## Calculated bulk modulus and volume per atom for crystals of space group P4/mmm that contain copper

This table gives calculated bulk modulus and volume per atom of 10 crystals of space group P4/mmm that contain copper. The calculations were done with PBE in VASP 6.6.1.

```
crystal,bulk modulus (GPa),volume per atom (Å³)
Zn2CuAg,101.0,14.61
AlCo2Cu,172.6,11.52
TiAlCu2,124.7,14.08
NaCuF2,62.1,12.40
Al2CuIr,165.1,13.54
Al2CoCu,141.4,12.50
CoCu,165.6,11.50
AlCu,108.8,13.58
CuAgCl2,47.9,19.77
Al2CuRh,151.6,13.47
```

AlCo2Cu and CuAgCl2 mark the two ends of the range in bulk modulus, with 172.6 GPa and 47.9 GPa. A larger volume per atom tends to come with a lower bulk modulus.

The trend does not always hold. TiAlCu2 has a larger volume per atom than NaCuF2 (14.08 Å³ against 12.40 Å³), yet its bulk modulus is higher: 124.7 GPa compared with 62.1 GPa. Al2CuIr and Al2CoCu also run against the trend. The volume per atom of Al2CuIr is larger (13.54 Å³ against 12.50 Å³), but the bulk modulus of Al2CuIr, 165.1 GPa, is higher than the 141.4 GPa found for Al2CoCu.